**Degree of spin polarisation near the Fermi level, net spin moment per atom and density of states near the Fermi level of crystals of space group R-3m**

Here you will find calculated values of the degree of spin polarisation near the Fermi level, net spin moment per atom and density of states near the Fermi level for 8 crystals of space group R-3m. The calculations were done with PBE in CP2K. The calculations use structures that had first been relaxed with PBEsol.

| crystal | degree of spin polarisation (%) | net moment per atom (μB) | DOS within 0.2 eV of the Fermi level (states/eV per atom) |
|---|---|---|---|
| ZrCoN2 | 98 | 0.25 | 0.6 |
| HfVO4 | 100 | 0.17 | 0.5 |
| InFe2Co4Si | 14 | 1.34 | 0.4 |
| Mg3Cu2O5 | 100 | 0.20 | 0.7 |
| NiAgO2 | 86 | 0.24 | 0.5 |
| Fe3Pt | 56 | 2.11 | 0.8 |
| Ga2Fe3Mo3 | 19 | 0.43 | 0.7 |
| Ti4FeCuIr2 | 33 | 0.09 | 0.7 |

There is no clear connection between the density of states near the Fermi level and the net spin moment per atom among these crystals. The density of states near the Fermi level ranges from 0.4 states/eV per atom for InFe2Co4Si to 0.8 states/eV per atom for Fe3Pt.